Gap between filled and empty levels, defect formation energy, maximum shift of a host atom and outward shift of the neighbours of point defects in crystals that contain aluminium

Using VASP with PBEsol, the gap between filled and empty levels, defect formation energy, maximum shift of a host atom and outward shift of the neighbours were calculated for 9 point defects in crystals that contain aluminium. The table below shows what came out.

| crystal | crystal structure | defect | gap between filled and empty levels (eV) | defect formation energy (eV) | max. shift of a host atom (Å) | mean outward shift of neighbours (Å) |
|---|---|---|---|---|---|---|
| NaLiAl2O4 | C2/m | O vacancy (6-fold site), cell of 31 atoms | 3.31 | 6.861 | 0.1 | 0.0 |
| AlIn3N4 | Pm | In-on-Al antisite, cell of 32 atoms | 0.29 | 2.616 | 0.2 | 0.2 |
| AlGa3P4 | P-43m | P-on-Ga antisite, cell of 32 atoms | 0.17 | 2.665 | 0.0 | 0.0 |
| Al4Sb3As | Cm | Sb-on-As antisite, cell of 32 atoms | 0.91 | 0.519 | 0.2 | 0.2 |
| AlGaSbAs | P3m1 | Ga vacancy, cell of 35 atoms | 0.00 | 2.557 | 0.5 | -0.3 |
| Al2Ga3SbAs4 | R3m | Al vacancy (next to 4 As), cell of 29 atoms | 0.00 | 3.542 | 0.3 | -0.2 |
| Al4Sb3P | P-43m | Al vacancy, cell of 31 atoms | 0.00 | 2.295 | 0.4 | -0.3 |
| ScAlIn2O6 | R3 | Sc-on-In antisite (site 1 of 2), cell of 40 atoms | 3.01 | -4.827 | 0.1 | 0.0 |
| Al2Ga2SbAs3 | R3m | Ga vacancy (next to 4 As), cell of 31 atoms | 0.00 | 2.766 | 0.2 | -0.2 |

Taking the mean gap between filled and empty levels over the 5 crystals that contain antimony gives 0.18 eV. For the remaining crystals, the mean is 1.70 eV. As a rule, crystals with a larger gap between filled and empty levels also have a larger outward shift of the neighbours, though the rule does not hold in every case. One exception is given by the O vacancy in NaLiAl2O4 and the In-on-Al antisite in AlIn3N4, with values of gap between filled and empty levels of 3.31 eV and 0.29 eV and values of outward shift of the neighbours of 0.0 Å and 0.2 Å. Here the crystal with the larger gap between filled and empty levels, the O vacancy in NaLiAl2O4, has the smaller outward shift of the neighbours.

Each defect is neutral, and its energy is counted for atoms exchanged with the pure elements.